Below are 11 crystals of space group Pmm2 with their density and formation energy, all computed with WC using SIESTA 5.4.2.

| crystal | density (g/cm³) | formation energy (eV/atom) |
|---|---|---|
| GaIn3Sb4 | 5.56 | −0.079 |
| GaIn3As4 | 5.43 | −0.232 |
| GaIn3P4 | 4.57 | −0.234 |
| Lu2Al3In3 | 7.83 | −0.364 |
| Lu2In3Sn3 | 9.03 | −0.389 |
| GePbSeS | 6.30 | −0.399 |
| SnPbSeS | 6.71 | −0.550 |
| SnPb3S4 | 7.02 | −0.621 |
| BaSnTeS | 5.20 | −1.105 |
| TiWO5 | 5.64 | −2.508 |
| Sr2TaBiO6 | 6.62 | −2.631 |

The highest density belongs to Lu2In3Sn3, at 9.03 g/cm³, and the lowest density to GaIn3P4, at 4.57 g/cm³. The table shows no clear relation between density and formation energy.